### Comparing band gaps among crystals that contain magnesium

The table summarizes B3LYP results from VASP 6.6.1 for the band gaps of 19 crystals that contain magnesium. Before these calculations, all structures were relaxed with r2SCAN. The mean atomic mass is included for reference. It follows from the formula and is not an outcome of the calculations.

| crystal | structure | band gap (eV) | mean atomic mass (u) |
|---|---|---|---|
| Mg2Si | antifluorite | 1.33 | 25.6 |
| Mg5HgTe3S3 | P3m1 | 1.58 | 66.8 |
| MgSc4ZnSe8 | F-43m | 1.86 | 64.4 |
| Mg2ZnCd2HgTe6 | C2 | 1.97 | 108.8 |
| MgCdTe2 | P3m1 | 2.46 | 98.0 |
| Mg5PbTeSe4S | Cm | 2.65 | 67.0 |
| Mg8TeSe3S4 | P3m1 | 2.67 | 42.9 |
| MgCdTe2 | Pmc2_1 | 2.69 | 98.0 |
| Mg5PbSe4S2 | Cm | 2.69 | 59.1 |
| SrMgTe2 | R-3m | 2.89 | 91.8 |
| Mg5PbTe2Se4 | Cm | 2.98 | 75.0 |
| MgBe3Te4 | P-43m | 3.45 | 70.2 |
| Mg4Te3Se | P-4m2 | 3.53 | 69.9 |
| MgTe | zinc blende | 3.67 | 76.0 |
| Mg3BeTe4 | P-43m | 3.69 | 74.0 |
| Mg4CdO5 | I-4m2 | 3.75 | 29.0 |
| Mg2TeS | Cm | 3.85 | 52.1 |
| MgS | P6_3mc | 5.01 | 28.2 |
| Mg3Sc2Al3InO12 | Cm | 5.83 | 26.2 |

We find no consistent pattern linking the mean atomic mass to the band gap in this table. Of all entries, Mg3Sc2Al3InO12 shows the largest band gap, 5.83 eV, and Mg2Si the smallest, 1.33 eV.